### Films that contain iron: maximum atomic spin moment and density of states near the Fermi level

For 12 films that contain iron, the maximum atomic spin moment and density of states near the Fermi level given here were computed at the PBEsol level using GPAW. Structural relaxation was carried out beforehand with PBE, and the resulting structures were used without further change.

```
crystal           crystal structure                     film  max. spin moment of an atom (μB)  DOS within 0.2 eV of the Fermi level (states/eV per atom)
FeRh(110)                 CsCl type                   10.6 Å                               3.2                                                       0.87
Fe3Co2Pt(100)                  P2/m                    6.3 Å                               2.9                                                       0.71
Hf2Fe3Co5(110)                    –  10 Å, Hf at the surface                               2.8                                                       0.64
Ti2FeS4(001)                   C2/m                    5.3 Å                               2.7                                                       0.92
Fe3Co(010)                     Cmmm                    6.0 Å                               2.7                                                       0.93
FeCoB(110)                     Fmmm                    5.4 Å                               2.7                                                       0.90
Fe3Co5W2(010)                     –   10 Å, W at the surface                               2.7                                                       1.24
Fe3Co2(0001)                      –   8 Å, Co at the surface                               2.6                                                       0.91
Ga2FeCo3As2(001)                  –   9 Å, Fe at the surface                               2.3                                                       0.92
KFe2As2(101)                 I4/mmm                    3.6 Å                               2.1                                                       0.65
FeCoB2(100)                  Pmn2_1                    4.5 Å                               1.8                                                       0.67
FeB(010)                       Pnma                    5.9 Å                               1.6                                                       0.97
```

Of all entries, Fe3Co5W2(010) shows the highest density of states near the Fermi level (1.24 states/eV per atom). At the other end stands Hf2Fe3Co5(110), with 0.64 states/eV per atom. Comparing the maximum atomic spin moment with the density of states near the Fermi level across the table reveals no consistent pattern.